The table below summarises the mean nearest-neighbour distance, maximum zone-centre phonon frequency without LO shift and minimum optical phonon frequency of 12 crystals of space group I4/mmm that contain oxygen. All values were obtained from MACE-MPA-0 calculations performed in MACE.

| crystal | mean nearest-neighbour distance (Å) | max. phonon at Γ, no LO shift (cm⁻¹) | min. optical phonon at Γ (cm⁻¹) |
|---|---|---|---|
| Ca2InPO2 | 2.357 | 418.95 | -156.8 |
| Ba3Tl2O6 | 2.336 | 458.76 | -57.5 |
| Zn4Bi2O | 2.333 | 382.42 | -53.0 |
| ZnCd4O5 | 2.258 | 502.27 | -135.0 |
| Mg2CuCl2O2 | 2.244 | 760.33 | -125.8 |
| Ce2CuO4 | 2.198 | 491.18 | 67.2 |
| Zr3Ti2O10 | 2.166 | 658.90 | -159.4 |
| CsLi2CuO2 | 2.137 | 605.14 | 23.9 |
| Y2NiO4 | 2.048 | 756.17 | -65.1 |
| Li2Ta2CdO7 | 2.048 | 761.69 | -61.2 |
| Y2CoO4 | 2.040 | 686.05 | -81.6 |
| Lu2HgO4 | 2.021 | 698.03 | -234.7 |

On the whole, the data show an inverse tendency, with a smaller mean nearest-neighbour distance mostly found alongside a higher maximum zone-centre phonon frequency without LO shift. Mg2CuCl2O2 and CsLi2CuO2 run counter to this tendency. The maximum zone-centre phonon frequency without LO shift of Mg2CuCl2O2 (760.33 cm⁻¹) exceeds that of CsLi2CuO2 (605.14 cm⁻¹), whereas the mean nearest-neighbour distance of Mg2CuCl2O2 (2.244 Å) is larger than that of CsLi2CuO2 (2.137 Å). The largest mean nearest-neighbour distance in the table belongs to Ca2InPO2 (2.357 Å), and the smallest to Lu2HgO4 (2.021 Å). Where a phonon frequency in the table is negative, it is to be read as imaginary. An imaginary frequency implies that this form of the structure is not stable. It should be borne in mind that such calculations cannot show whether every crystal considered here can be made, and some are purely hypothetical.